The calculations cover 13 cadmium-doped crystals. They were run with r2SCAN in the unnamed code. The table collects the resulting maximum gap near the Fermi level and distance to the site's neighbours.

```
crystal     crystal structure                                                              defect  max. gap near the Fermi level (eV)  mean distance to neighbours (Å)
RbAu                CsCl type                                          Cd-doped, cell of 32 atoms                                 0.5                            3.712
Ba2ZrHfO6              P4/mmm                                          Cd-doped, cell of 40 atoms                                 3.0                            2.908
Cu2HgSiTe4              I-42m                                          Cd-doped, cell of 32 atoms                                 0.2                            2.816
La2O3                   P-3m1                                          Cd-doped, cell of 45 atoms                                 4.0                            2.647
Cu2ZnSnSe4                I-4                                          Cd-doped, cell of 32 atoms                                 0.4                            2.620
ZnSe              zinc blende                                          Cd-doped, cell of 54 atoms                                 1.8                            2.606
Mg2InCuS4               I-42m                                          Cd-doped, cell of 32 atoms                                 1.2                            2.544
AlInP2                    R3m                                          Cd-doped, cell of 52 atoms                                 1.6                            2.524
AlBiO3                    R3c                                          Cd-doped, cell of 40 atoms                                 3.7                            2.407
ScVO4                  I4_1/a                                          Cd-doped, cell of 24 atoms                                 1.5                            2.308
ScInCu2O4               P-3m1  Cd-doped, −1% biaxial strain in the (0001) plane, cell of 32 atoms                                 1.6                            2.258
AlGa2In3N6                 Cm                                          Cd-doped, cell of 36 atoms                                 0.8                            2.185
ZnGa2O4                spinel                                          Cd-doped, cell of 56 atoms                                 3.1                            2.113
```

Compare the distance to the site's neighbours with the maximum gap near the Fermi level. No clear pattern connects the two in this table.